### Table of band gap, Fermi velocity, transverse speed of sound and formation energy for crystals of three elements

The table lists band gap, Fermi velocity, transverse speed of sound and formation energy for 6 crystals of three elements, all calculated with r2SCAN in VASP.

```
crystal,structure,band gap (eV),mean Fermi velocity (×10⁵ m/s),transverse speed of sound (km/s),formation energy (eV/atom)
Ni2AgGe,Heusler,0.0,5.999,1.004,0.0425
Cd2TeS,P4/mmm,0.0,4.787,2.161,-0.4537
HfWC,P3m1,0.0,2.325,2.950,-0.5085
Pt2SeS,P4/mmm,0.0,11.123,1.797,-0.0214
TiVN2,P4/mmm,0.0,4.982,5.620,-1.5727
NiAu2Sn,P4/mmm,0.0,5.664,1.235,0.0605
```

At the top of the range sits TiVN2, with a transverse speed of sound of 5.620 km/s. Ni2AgGe is at the bottom with 1.004 km/s. Sorting by formation energy roughly reverses the order by transverse speed of sound, with a higher formation energy usually meaning a lower transverse speed of sound. An exception is NiAu2Sn against Ni2AgGe. Its formation energy is higher (0.0605 eV/atom against 0.0425 eV/atom), yet its transverse speed of sound is higher (1.235 km/s against 1.004 km/s).